**Calculated volume per atom and density of crystals of space group P-43m**

Calculations with PET-MAD-S 1.6+D3(BJ) in UPET gave the volume per atom and density shown below for 10 crystals of space group P-43m. The column for mean atomic mass follows directly from each formula and involves no calculation of the crystal.

```
crystal,mean atomic mass (u),volume per atom (Å³),density (g/cm³)
Ga3AlN4,37,11.0,5.50
MgZn3O4,36,11.7,5.06
B4Sb3P,55,16.0,5.70
Be4TeSe3,50,18.2,4.57
GaIn3As4,89,26.5,5.58
Cd4Se3S,90,27.5,5.43
Hg4Se3S,134,28.4,7.84
Cd4TeSe3,102,29.9,5.66
ZnCd3Te4,114,32.8,5.79
Cd4Te3Se,114,33.0,5.74
```

Most crystals with a larger volume per atom also show a higher mean atomic mass. Compare ZnCd3Te4 and Hg4Se3S. The volume per atom is 32.8 Å³ for ZnCd3Te4 and 28.4 Å³ for Hg4Se3S, and the mean atomic mass is 114 u for ZnCd3Te4 and 134 u for Hg4Se3S. The crystal with the larger volume per atom thus has the lower mean atomic mass, against the tendency. The extremes of volume per atom are 33.0 Å³ for Cd4Te3Se and 11.0 Å³ for Ga3AlN4. The 4 crystals that contain cadmium have a mean volume per atom of 30.8 Å³. The others average 18.6 Å³.